# Values of distance to the site's neighbours and change in volume per atom for antimony-doped crystals

Values of distance to the site's neighbours and change in volume per atom are given for 15 antimony-doped crystals. They were obtained from PET-OMat-S calculations run in UPET 0.3.1.

```json
[
  {"crystal": "SiGe5N8", "crystal structure": "Pm", "defect": "Sb-doped, cell of 28 atoms", "mean distance to neighbours (Å)": 1.9889, "change in volume (%)": 2.78},
  {"crystal": "HfSn3O8", "crystal structure": "Cmmm", "defect": "Sb-doped, cell of 24 atoms", "mean distance to neighbours (Å)": 2.0653, "change in volume (%)": 0.52},
  {"crystal": "Sn3N4", "crystal structure": "Fd-3m", "defect": "Sb-doped, cell of 28 atoms", "mean distance to neighbours (Å)": 2.0936, "change in volume (%)": 0.36},
  {"crystal": "SiPbC2", "crystal structure": "P-4m2", "defect": "Sb-doped, cell of 32 atoms", "mean distance to neighbours (Å)": 2.1513, "change in volume (%)": -0.79},
  {"crystal": "Ta2NbN3", "crystal structure": "P3", "defect": "Sb-doped, cell of 36 atoms", "mean distance to neighbours (Å)": 2.2047, "change in volume (%)": 1.13},
  {"crystal": "Ta5NbN6", "crystal structure": "Pm", "defect": "Sb-doped, cell of 24 atoms", "mean distance to neighbours (Å)": 2.2288, "change in volume (%)": 1.76},
  {"crystal": "CdSiP2", "crystal structure": "I-42d", "defect": "Sb-doped, cell of 32 atoms", "mean distance to neighbours (Å)": 2.5209, "change in volume (%)": 2.58},
  {"crystal": "Si3Ge", "crystal structure": "R3m", "defect": "Sb-doped, +1.5% biaxial strain in the (0001) plane, cell of 28 atoms", "mean distance to neighbours (Å)": 2.5897, "change in volume (%)": 0.78},
  {"crystal": "AlP", "crystal structure": "wurtzite", "defect": "Sb-doped, cell of 36 atoms", "mean distance to neighbours (Å)": 2.5975, "change in volume (%)": 2.05},
  {"crystal": "TiAs", "crystal structure": "P6_3/mmc", "defect": "Sb-doped, cell of 32 atoms", "mean distance to neighbours (Å)": 2.7128, "change in volume (%)": 1.68},
  {"crystal": "WSi2", "crystal structure": "I4/mmm", "defect": "Sb-doped, cell of 48 atoms", "mean distance to neighbours (Å)": 2.7884, "change in volume (%)": 1.98},
  {"crystal": "Cd5Se4S", "crystal structure": "R3m", "defect": "Sb-doped, cell of 30 atoms", "mean distance to neighbours (Å)": 2.8081, "change in volume (%)": 1.78},
  {"crystal": "In2S3", "crystal structure": "R-3c", "defect": "Sb-doped, cell of 40 atoms", "mean distance to neighbours (Å)": 2.8268, "change in volume (%)": 2.27},
  {"crystal": "PbSe", "crystal structure": "rock salt", "defect": "Sb-doped, cell of 32 atoms", "mean distance to neighbours (Å)": 3.0190, "change in volume (%)": 0.32},
  {"crystal": "SnTe", "crystal structure": "rock salt", "defect": "Sb-doped, cell of 32 atoms", "mean distance to neighbours (Å)": 3.1089, "change in volume (%)": -0.76}
]
```

The data show no systematic dependence of distance to the site's neighbours on change in volume per atom. Mean change in volume per atom: 0.04 % for the 3 crystals that contain tin, 1.53 % for the rest. Similar change in volume per atom does not imply similar distance to the site's neighbours: Sb-doped Ta5NbN6 and Sb-doped Cd5Se4S have values of change in volume per atom of 1.76 % and 1.78 %, yet values of distance to the site's neighbours of 2.2288 Å and 2.8081 Å. Extremes of change in volume per atom: maximum 2.78 % (Sb-doped SiGe5N8), minimum -0.79 % (Sb-doped SiPbC2).